Calculated bulk modulus and longitudinal speed of sound for crystals of space group Pm-3m

This table holds calculated bulk modulus and longitudinal speed of sound for 12 crystals of space group Pm-3m. The method is AM05, and the program is SIESTA.

```
crystal,bulk modulus (GPa),longitudinal speed of sound (km/s)
K4HI3,11.09,2.69
K4I3Cl,11.09,2.65
K4H3I,11.51,3.46
K4ICl3,13.59,3.28
Rb3NaF4,27.57,3.64
RbNa3F4,38.76,4.86
Ba3GeO,40.66,3.76
Ba3SnO,41.13,3.73
Y3InN,91.13,5.50
TiO,224.15,7.91
NbO,264.21,8.06
Ta3MoC4,350.48,7.01
```

Split the table: 4 crystals contain iodine. Their mean bulk modulus is 11.82 GPa, against 134.76 GPa for the rest. Crystals with a higher longitudinal speed of sound mostly have a higher bulk modulus too. Compare RbNa3F4 and Ba3SnO. The longitudinal speed of sound of RbNa3F4 is higher, 4.86 km/s against 3.73 km/s, but its bulk modulus is lower: 38.76 GPa against 41.13 GPa.